Here are 9 crystals of 5 elements. The columns show band gaps. These are calculated values. The method is PBEsol0, and the program is VASP. The structures came from an earlier relaxation. That relaxation used r2SCAN. The atomic mass column needs no calculation. The formula fixes it.

| crystal | structure | band gap (eV) | mean atomic mass (u) |
|---|---|---|---|
| ScAl2Ga2InN6 | Cm | 3.9 | 36 |
| ScAl2GaIn2N6 | Cm | 3.4 | 40 |
| BaSrTiSnO6 | F-43m | 5.4 | 49 |
| Al3Ga3SbAs3P2 | P31m | 2.5 | 58 |
| SiGeSn2Se4S4 | C2 | 3.4 | 65 |
| Al3Ga3Sb2As3P | P31m | 2.3 | 66 |
| TiGeSn2Se4S4 | C2 | 2.7 | 67 |
| Cu4Hg2GeSnS8 | Amm2 | 1.6 | 69 |
| ZrGeSn2Se4S4 | C2 | 3.0 | 70 |

A higher mean atomic mass mostly goes with a smaller band gap. The link is not strict. Not every pair fits. ZrGeSn2Se4S4 has the higher mean atomic mass, 70 u compared with 66 u for Al3Ga3Sb2As3P. Its band gap, 3.0 eV, is larger than the 2.3 eV of Al3Ga3Sb2As3P. Among these crystals, BaSrTiSnO6 has the largest band gap. Cu4Hg2GeSnS8 has the smallest one. Not all of these crystals may be possible to make. Calculations of this kind cannot tell. Some are known only on paper.